Density and mean nearest-neighbour distance computed for crystals that contain oxygen

Calculated values of density and mean nearest-neighbour distance for 13 crystals that contain oxygen follow. Method: rigid-ion Morse, program: LAMMPS. Mean atomic mass comes from the formula, not from the calculations.

```
crystal             density (g/cm³)  mean atomic mass (u)  mean nearest-neighbour distance (Å)
BaZrSn2O7 (Imma)               6.42                 52.54                                2.088
Sr2TiSnO6 (P4/mcc)             5.70                 43.78                                2.134
Sr3Ti2SnO9 (Cmmm)              5.49                 41.42                                2.121
Sr2SiGeO6 (Pmma)               5.70                 37.19                                2.031
TiSiSn2O8 (Pm)                 5.73                 36.78                                1.909
MnO (rock salt)                5.38                 35.47                                2.220
Mg3Zn5O8 (P3m1)                4.65                 32.99                                1.969
ZrSiO4 (P-3m1)                 2.12                 30.55                                1.776
TiSi2SnO8 (Imm2)               4.95                 29.23                                1.844
TiO2 (Pbcn)                    4.25                 26.62                                1.911
ZnAl2O4 (spinel)               4.67                 26.19                                1.914
Mg2SiO4 (I-42d)                2.87                 20.10                                1.717
MgSiO3 (Ibam)                  2.33                 20.08                                1.676
```

MnO has the largest mean nearest-neighbour distance in the table, 2.220 Å, and MgSiO3 the smallest, 1.676 Å. Crystals with a higher mean atomic mass mostly have a larger mean nearest-neighbour distance as well. BaZrSn2O7 and MnO go against this: BaZrSn2O7 has the higher mean atomic mass (52.54 u against 35.47 u), yet its mean nearest-neighbour distance is smaller, 2.088 Å against 2.220 Å.